For 7 films with (010) faces, the table gives the minimum direct gap, ionisation energy and electron affinity as calculated with r2SCAN+rVV10 in VASP 6.6.1. The structures had been relaxed with PBEsol before these calculations.

| crystal | crystal structure | film | minimum direct gap (eV) | ionisation energy (eV) | electron affinity (eV) |
|---|---|---|---|---|---|
| Sc2S3(010) | C2/m | 5.5 Å | 1.84 | 5.528 | 3.715 |
| Al3InBi3As(010) | Cm | 4.4 Å | 1.71 | 4.969 | 3.513 |
| CsI3(010) | Pnma | 10.2 Å | 2.09 | 5.817 | 3.776 |
| V2O5(010) | – | 12 Å, O at the surface | 1.93 | 6.955 | 5.447 |
| AlGaInP3(010) | Imm2 | 4.0 Å | 2.03 | 5.741 | 3.713 |
| In4N3Cl3(010) | Cm | 7.6 Å | 0.45 | 5.656 | 5.206 |
| MgCd2Te3(010) | Imm2 | 13.7 Å | 2.09 | 5.826 | 3.737 |

Where the ionisation energy is higher, the electron affinity is mostly larger as well. Compared with In4N3Cl3(010), MgCd2Te3(010) has the higher ionisation energy (5.826 eV against 5.656 eV), yet its electron affinity is smaller, at 3.737 eV against 5.206 eV.